Here are 8 crystals that contain lithium, and for each one we've got the mean nearest-neighbour distance and band gap, computed with PBE using CP2K 2026.2.

```
crystal     structure  mean nearest-neighbour distance (Å)  band gap (eV)
LiCSN          P6_3mc                               1.4973           4.38
Li2O3            C2/m                               1.6440           0.00
Li2ZrAlBO6        R3m                               1.7412           3.06
LiTiO2           R-3m                               2.0813           0.00
LiFeP          P4/nmm                               2.3487           0.00
Li2AlInSe4        I-4                               2.4868           2.05
Li2BrCl        P4/mmm                               2.6746           5.36
Li2CuSn       Heusler                               2.7557           0.00
```

The range of mean nearest-neighbour distance runs from 1.4973 Å for LiCSN up to 2.7557 Å for Li2CuSn. If you try to line up mean nearest-neighbour distance against band gap here, no pattern really shows up. With PBE, calculated band gaps usually come out below the measured ones. Calculations like these don't tell us whether all of these crystals can actually be made. Some of them exist only on paper.